# Computed longitudinal speed of sound, shear modulus and bulk modulus for crystals of space group Pmn2_1 that contain oxygen

Calculated with SevenNet-0 in SevenNet, the longitudinal speed of sound, shear modulus and bulk modulus of 10 crystals of space group Pmn2_1 that contain oxygen are collected in the table below.

| crystal | longitudinal speed of sound (km/s) | shear modulus (GPa) | bulk modulus (GPa) |
|---|---|---|---|
| TaRuO4 | 5.86 | 59 | 206.88 |
| TaIrO4 | 5.17 | 53 | 205.92 |
| TaNbO4 | 6.08 | 68 | 194.62 |
| LaYSc2O6 | 6.86 | 71 | 152.20 |
| YTi2AgO6 | 6.07 | 49 | 140.29 |
| LiYTi2O6 | 6.88 | 57 | 126.74 |
| YTi2CuO6 | 5.71 | 42 | 104.50 |
| CdCu2SiO4 | 4.82 | 24 | 96.52 |
| PbSO4 | 3.36 | 17 | 38.01 |
| Cs3KP2O6F2 | 3.07 | 10 | 21.27 |

Crystals with a higher longitudinal speed of sound mostly have a higher shear modulus as well. The tendency does not hold for LiYTi2O6 and TaNbO4. Of the two, LiYTi2O6 has the higher longitudinal speed of sound (6.88 km/s against 6.08 km/s), while its shear modulus is lower: 57 GPa against 68 GPa. The 4 crystals that contain yttrium have a mean longitudinal speed of sound of 6.38 km/s, the others one of 4.73 km/s.